Screening of crystals that contain hafnium by band gaps

For this screening we calculated the band gaps of 10 crystals that contain hafnium using PBE as implemented in GPAW 26.7.0, and the results are collected in the table. The crystal structures were relaxed beforehand with PBEsol. Unlike the other columns, the mean atomic mass is taken straight from the formula.

| crystal | structure | band gap (eV) | mean atomic mass (u) |
|---|---|---|---|
| Hf2NiCu | Amm2 | 0.0 | 119.8 |
| HfTaC2 | P4/mmm | 0.0 | 95.9 |
| HfSnS4 | Cmmm | 0.0 | 70.9 |
| HfTiNbWN4 | P2/m | 0.0 | 69.9 |
| HfMo2N3 | P-3m1 | 0.0 | 68.7 |
| BaSrHf2O6 | Cmmm | 3.7 | 67.8 |
| SrHfO3 | I4/mcm | 4.2 | 62.8 |
| ZrHfO4 | P2_1/m | 4.3 | 55.6 |
| Hf2TiSiO8 | Pm | 3.1 | 46.7 |
| ZrHfTi2O8 | Imm2 | 2.4 | 41.1 |

Averaged over the 5 crystals that contain oxygen, the band gap is 3.5 eV. For the others it is 0.0 eV. Sorting the table by band gap shows that the mean atomic mass mostly goes the other way, so a larger band gap tends to go with a lower mean atomic mass. An exception to this trend shows up with SrHfO3 and ZrHfTi2O8. Although SrHfO3 has the larger band gap of the two (4.2 eV against 2.4 eV), its mean atomic mass is higher, at 62.8 u against 41.1 u.